Below are 11 crystals that contain oxygen. Their reflectance at 589 nm and band gap were calculated with TASK. The program was VASP. The crystal structures were relaxed beforehand with r2SCAN. Note the difference between the columns. The mean atomic mass follows from the formula, not from the calculations.

```
crystal             reflectance at 589 nm (%)  mean atomic mass (u)  band gap (eV)
Mn3MoO6 (R-3)                            17.1                    36           0.54
Ba2PdPbO4 (I4/mmm)                       33.7                    82           0.00
W3MoO12 (I4mm)                           23.2                    52           1.03
La2ScAlO6 (R-3)                          11.5                    45           5.56
TiO2 (Pbca)                              18.6                    27           3.16
Ba2HfTiO6 (P4/mmm)                       13.9                    60           2.69
Mn3TeO6 (R-3)                            10.0                    39           1.43
Mn3WO6 (R-3)                             23.7                    44           1.63
SrNbO3 (R-3c)                            79.2                    46           0.00
HfSnPb2O6 (P4/mmm)                       14.4                    81           3.84
LaSO (Cmce)                              14.7                    62           2.29
```

SrNbO3 has the highest reflectance at 589 nm, with 79.2 %. Mn3TeO6 has the lowest, with 10.0 %. The band gap and the reflectance at 589 nm tend to move in opposite directions. There may be exceptions. Compare TiO2 with Mn3TeO6. TiO2 has a band gap of 3.16 eV, Mn3TeO6 one of 1.43 eV. Still, TiO2 has a higher reflectance at 589 nm, with 18.6 % against 10.0 %. Mn3WO6 and Mn3MoO6 also depart from the tendency: Mn3WO6 has the larger band gap (1.63 eV against 0.54 eV), yet its reflectance at 589 nm is higher (23.7 % against 17.1 %).